## Volume per atom and density results for crystals that contain zinc

Calculations with PBEsol+U in VASP 6.6.1 were carried out for 13 crystals that contain zinc. The table lists the resulting volume per atom and density. The mean atomic mass was not a result of the calculations. It followed from the chemical formula.

\begin{tabular}{lrrrr}
\hline
crystal & structure & volume per atom (Å³) & density (g/cm³) & mean atomic mass (u) \\
\hline
ZnGa4CdO8 & F-43m & 10.90 & 6.362 & 41.8 \\
BaSrZnTeO6 & F-43m & 12.69 & 6.727 & 51.4 \\
MgZnSiGeP4 & I-4 & 20.22 & 3.226 & 39.3 \\
ZnCu2GeTe4 & I-4 & 26.54 & 6.064 & 96.9 \\
Mg2ZnHgTe4 & I-42m & 32.11 & 5.334 & 103.1 \\
ZnSnSeC & I2\_12\_12\_1 & 18.77 & 6.083 & 68.8 \\
ZnAlSbSe & R3m & 25.79 & 4.718 & 73.3 \\
ZnSiAs2 & I-42d & 21.14 & 4.779 & 60.8 \\
ZnCd2SeS2 & Imm2 & 23.59 & 5.084 & 72.2 \\
Zn5CdS6 & P3m1 & 19.33 & 4.522 & 52.6 \\
ZnSiSbAs & I2\_12\_12\_1 & 24.09 & 5.000 & 72.5 \\
SrZnCdAs2 & P3m1 & 23.53 & 5.862 & 83.1 \\
MgZnAlCuTe4 & I-4 & 28.60 & 5.012 & 86.3 \\
\hline
\end{tabular}

The volume per atom ranged from 10.90 Å³ for ZnGa4CdO8 to 32.11 Å³ for Mg2ZnHgTe4. In most cases, the crystals with the higher mean atomic mass also showed the larger volume per atom. BaSrZnTeO6 and MgZnSiGeP4 went against this trend. BaSrZnTeO6 had the higher mean atomic mass of the two (51.4 u against 39.3 u), yet its volume per atom was smaller: 12.69 Å³ against 20.22 Å³. The mean volume per atom was 26.98 Å³ among the 3 crystals that contain magnesium and 20.64 Å³ among the rest.